### Poisson's ratio and heat capacity at 300 K of crystals that contain antimony

This page collects Poisson's ratio and heat capacity at 300 K for 6 crystals that contain antimony. All values come from PET-OMAD-S calculations in UPET.

```
crystal      structure  Poisson's ratio  isobaric heat capacity at 300 K (J/(K·mol of atoms))
B3Sb2As           Imm2             0.21                                                 18.51
Y4SbP3           Pm-3m             0.26                                                 23.59
Sc4Ni3PdSb4      P-43m             0.27                                                 23.76
ZnSnSb2          I-42d             0.30                                                 24.11
Nb6SnSb           Pm-3             0.31                                                 24.14
KNa3Mg4Sb4        I4mm             0.27                                                 24.82
```

Most crystals that have a higher heat capacity at 300 K also show a higher Poisson's ratio. The tendency does not hold for KNa3Mg4Sb4 and ZnSnSb2. With 24.82 J/(K·mol of atoms) against 24.11 J/(K·mol of atoms), KNa3Mg4Sb4 has the higher heat capacity at 300 K, yet its Poisson's ratio (0.27) is lower than that of ZnSnSb2 (0.30). The table places KNa3Mg4Sb4 at one end of the heat capacity at 300 K range, with 24.82 J/(K·mol of atoms), and B3Sb2As at the other, with 18.51 J/(K·mol of atoms).